**Sheets that contain selenium and their band gap and mean nearest-neighbour distance**

The band gap and mean nearest-neighbour distance of 9 sheets that contain selenium were calculated with r2SCAN in VASP 6.6.1, and the results are collected in the following table.

| crystal | band gap (eV) | mean nearest-neighbour distance (Å) |
|---|---|---|
| Al5GaSe6 | 2.316 | 2.443 |
| Pt3TeSe3S2 | 1.129 | 2.458 |
| BiAsTe2Se | 0.884 | 2.829 |
| Hf3SnSe2S6 | 0.477 | 2.549 |
| Sn3TeSe4S | 0.404 | 2.697 |
| MoSnSe2S2 | 0.000 | 2.507 |
| TiSnTe2Se2 | 0.000 | 2.671 |
| NbMoSe3S | 0.000 | 2.495 |
| TaSnSe2S2 | 0.000 | 2.532 |

Within this set, the band gap gives no useful indication of the mean nearest-neighbour distance. Separating the 5 crystals that contain tin from the others gives mean band gaps of 0.176 eV and 1.082 eV, respectively.